Crystals that contain titanium and their calculated degrees of spin polarisation near the Fermi level

The following table reports calculated values of the degrees of spin polarisation near the Fermi level for 8 crystals that contain titanium, obtained at the LAK level in VASP. The geometries entering these calculations stem from an earlier relaxation with r2SCAN. The mean atomic mass given in the table is not a calculated result but follows directly from the chemical formula.

| crystal | mean atomic mass (u) | degree of spin polarisation (%) |
|---|---|---|
| Ti4CrN5 (I4/m) | 31.3 | 6.46 |
| SrTiRu2O6 (P4/mmm) | 43.4 | 44.65 |
| Ti2FeRuO6 (Cm) | 34.9 | 59.21 |
| Sr2TiRuO6 (P4/mmm) | 42.0 | 92.00 |
| La2TiFeO6 (Fm-3m) | 47.8 | 98.28 |
| TiIrO3 (R3c) | 57.6 | 99.98 |
| TiVO4 (I-4m2) | 27.1 | 100.00 |
| Sc2TiInO6 (R3) | 34.9 | 100.00 |

Although the degrees of spin polarisation near the Fermi level of TiIrO3 (99.98 %) and Sc2TiInO6 (100.00 %) are almost equal, their mean atomic masses differ markedly, at 57.6 u and 34.9 u. Across the table, the degree of spin polarisation near the Fermi level and the mean atomic mass appear largely unrelated.